## Computed density of states near the Fermi level and work function of films with (11-20) faces that contain carbon

This table gives computed density of states near the Fermi level and work function for 15 films with (11-20) faces that contain carbon. The calculations used r2SCAN as implemented in VASP. All structures had been relaxed with PBE before these calculations.

```
crystal           crystal structure    film  DOS within 0.2 eV of the Fermi level (states/eV per atom)  work function (eV)
Ti4C3N(11-20)                  R-3m   6.1 Å                                                        0.5                3.44
NbMoCN(11-20)                  P3m1   8.8 Å                                                        0.4                3.75
ZrTiC2(11-20)                  R-3m   9.6 Å                                                        0.3                3.44
Zr4C3N(11-20)                  R-3m   5.0 Å                                                        0.4                3.34
VWCN(11-20)                     R3m   9.1 Å                                                        0.6                4.43
TaSiC2(11-20)                   R3m   8.0 Å                                                        0.2                4.15
TaAlSiC(11-20)                  R3m   6.1 Å                                                        0.4                4.11
GePb3C2(11-20)                 P3m1   6.0 Å                                                        0.2                3.67
Ta2Nb2CN3(11-20)               P3m1   7.5 Å                                                        0.5                4.36
MoC(11-20)                  WC type  10.2 Å                                                        0.4                4.21
HfMoCN(11-20)                  P3m1   9.0 Å                                                        0.5                4.09
TaNbC(11-20)                   P3m1   6.3 Å                                                        0.9                3.45
ZrWC(11-20)                    P3m1   6.3 Å                                                        0.5                3.22
TiNbAlC(11-20)                P-6m2   7.7 Å                                                        0.5                3.41
Ti2SnC(11-20)              P6_3/mmc   4.8 Å                                                        0.4                3.49
```

The work function spans from 3.22 eV for ZrWC(11-20) to 4.43 eV for VWCN(11-20). Knowing the density of states near the Fermi level of a crystal here does not indicate its work function in any clear way. We separate the 3 crystals that contain zirconium from the rest. Their mean work function is 3.33 eV, against 3.88 eV for the others.